Computed density of states near the Fermi level and work function in a set of films that contain tungsten

The following values of density of states near the Fermi level and work function were obtained by calculation for 10 films that contain tungsten. All calculations used LDA as implemented in GPAW 26.7.0. The crystal structures had been relaxed beforehand with a different method, r2SCAN.

| crystal | crystal structure | film | DOS within 0.2 eV of the Fermi level (states/eV per atom) | work function (eV) |
|---|---|---|---|---|
| WB2(10-10) | P6_3/mmc | 7.6 Å | 0.30 | 4.7 |
| WSiC2(11-20) | R3m | 9.3 Å | 0.40 | 4.9 |
| WGe2(101) | I4/mmm | 15.3 Å | 0.41 | 5.0 |
| W6C5(110) | C2/m | 13.1 Å | 0.41 | 4.6 |
| WSi2(110) | I4/mmm | 11.3 Å | 0.49 | 4.6 |
| YWO4(010) | Cmmm | 10.3 Å | 0.50 | 4.3 |
| CoWP(001) | Pnma | 13.4 Å | 0.64 | 4.6 |
| VWSi4(100) | Cmmm | 11.2 Å | 0.67 | 4.4 |
| VW3(010) | Cmmm | 11.1 Å | 0.79 | 5.0 |
| W6Mo(110) | C2/m | 8.7 Å | 0.81 | 4.8 |

The highest density of states near the Fermi level in the table is that of W6Mo(110), at 0.81 states/eV per atom, and the lowest is that of WB2(10-10), at 0.30 states/eV per atom. The density of states near the Fermi level does not follow the work function in any evident way here.